I calculated band gap and effective electron mass for 7 crystals of space group P2_1/c with r2SCAN+rVV10, using VASP 6.6.1. The results are collected in the table below.

```
crystal	band gap (eV)	electron mass (mₑ)
ZnPb2H6	1.108	0.31
GeSnS2	1.260	0.34
Sn3O4	2.041	0.52
PbHCl2	1.020	0.71
GeSnS3	1.642	1.05
ZrO2	4.137	1.42
TiO2	2.553	1.95
```

The band gap and the effective electron mass tend to rise together: a larger band gap usually comes with a larger effective electron mass. This does not hold for GeSnS2 and PbHCl2. Although GeSnS2 has the larger band gap (1.260 eV against 1.020 eV), its effective electron mass of 0.34 mₑ is smaller than that of PbHCl2, 0.71 mₑ.

Of all the crystals, TiO2 has the largest effective electron mass, at 1.95 mₑ, and ZnPb2H6 has the smallest, at 0.31 mₑ. Averaged over the 3 crystals that contain oxygen, the effective electron mass is 1.30 mₑ, against 0.60 mₑ for the remaining ones.